Elastic constant C12, band gap and maximum zone-centre phonon frequency without LO shift for a set of crystals of space group P-43m that contain germanium

We calculated the elastic constant C12, band gap and maximum zone-centre phonon frequency without LO shift of 11 crystals of space group P-43m that contain germanium with PBEsol, using GPAW. The results are given in the table.

| crystal | C12 (GPa) | band gap (eV) | max. phonon at Γ, no LO shift (cm⁻¹) |
|---|---|---|---|
| Ca4GeBr4 | 20 | 0.370 | 211.4 |
| Ge5Sn3 | 40 | 0.000 | 245.9 |
| Ge7Sn | 43 | 0.000 | 269.0 |
| SiGe7 | 48 | 0.167 | 380.6 |
| Si3Ge4Sn | 49 | 0.216 | 386.4 |
| Si3Ge5 | 52 | 0.302 | 402.5 |
| Ge7C | 59 | 0.000 | 504.1 |
| TiSi3Ge4 | 62 | 0.213 | 366.5 |
| TaSi3Ge4 | 66 | 0.000 | 358.3 |
| Ge5C3 | 89 | 0.000 | 606.8 |
| Ge3C5 | 135 | 1.137 | 835.2 |

The maximum zone-centre phonon frequency without LO shift is highest for Ge3C5 and lowest for Ca4GeBr4. The maximum zone-centre phonon frequency without LO shift tends to be higher in crystals whose elastic constant C12 is higher. TaSi3Ge4 and Si3Ge4Sn go against this tendency. The elastic constant C12 of TaSi3Ge4 is higher (66 GPa against 49 GPa), yet its maximum zone-centre phonon frequency without LO shift is lower (358.3 cm⁻¹ against 386.4 cm⁻¹). TiSi3Ge4 and Si3Ge5 are also an exception. TiSi3Ge4 has the higher elastic constant C12 (62 GPa against 52 GPa), yet its maximum zone-centre phonon frequency without LO shift is lower (366.5 cm⁻¹ against 402.5 cm⁻¹). Crystals that contain carbon (3 of them) have a mean maximum zone-centre phonon frequency without LO shift of 648.7 cm⁻¹, compared with 327.6 cm⁻¹ for the others.

Calculated with PBEsol, band gaps are usually smaller than in measurements.